Results for films with (110) faces: minimum direct gap, electron affinity and ionisation energy

We calculated the minimum direct gap, electron affinity and ionisation energy of 7 films with (110) faces with PBE, using SIESTA 5.4.2. The results are collected in the table. We did not relax the structures again. They had been relaxed earlier with LDA.

```
crystal,crystal structure,film,minimum direct gap (eV),electron affinity (eV),ionisation energy (eV)
ZnTe(110),zinc blende,10.6 Å,2.23,2.79,5.0
ScInN2(110),P4/mmm,9.0 Å,0.73,3.37,3.6
Sb4Te5Se(110),C2/m,14.2 Å,0.24,4.41,4.6
SiO2(110),I-4,12.3 Å,4.05,3.86,7.8
Cs2NaScF6(110),Fm-3m,6.1 Å,6.32,0.98,7.3
LuYN2(110),P4/mmm,4.7 Å,0.36,2.08,2.4
SiC(110),zinc blende,"9.2 Å, H-capped",2.03,3.10,5.1
```

On the whole, the ionisation energy tended to be higher where the minimum direct gap was larger. Comparing ZnTe(110) with SiC(110) gave an exception. ZnTe(110) had a larger minimum direct gap, 2.23 eV against 2.03 eV, and still an ionisation energy that was lower, 5.0 eV against 5.1 eV. The largest minimum direct gap in the table was found for Cs2NaScF6(110), at 6.32 eV. The smallest minimum direct gap was that of Sb4Te5Se(110), at 0.24 eV.